Crystals of three elements: band gap on the k-point mesh and maximum atomic spin moment

Listed are 12 crystals of three elements together with their band gap on the k-point mesh and maximum atomic spin moment. The numbers come from calculations with r2SCAN, run in VASP. Structures were relaxed with PBE+U first, and the properties were then calculated on those fixed structures with a different method. Zero stands for any gap under 0.1 eV.

| crystal | gap on the k-point mesh (eV) | max. spin moment of an atom (μB) |
|---|---|---|
| Fe3PO7 (R3m) | 1.9 | 4.04 |
| VAl2O5 (I4_1/amd) | 0.6 | 0.97 |
| Cs2MnO2 (Ibam) | 1.0 | 4.29 |
| Cr7AgO12 (Im-3) | 0.0 | 2.99 |
| V3O7F (Cmmm) | 0.2 | 0.00 |
| Mn3CdO7 (R-3) | 1.8 | 2.94 |
| Fe2CoO4 (spinel) | 0.0 | 4.09 |
| MnCo3O6 (Cmmm) | 0.3 | 3.82 |
| K2Fe4O7 (P-31m) | 1.5 | 4.05 |
| Ti3VO6 (Cmmm) | 0.0 | 2.56 |
| SrV6O16 (Amm2) | 0.5 | 0.00 |
| LaNiO3 (R-3c) | 0.0 | 1.03 |

The 3 crystals that contain iron have a mean band gap on the k-point mesh of 1.1 eV. The others average 0.5 eV. If you sort the entries by band gap on the k-point mesh, the maximum atomic spin moment does not follow any clear pattern.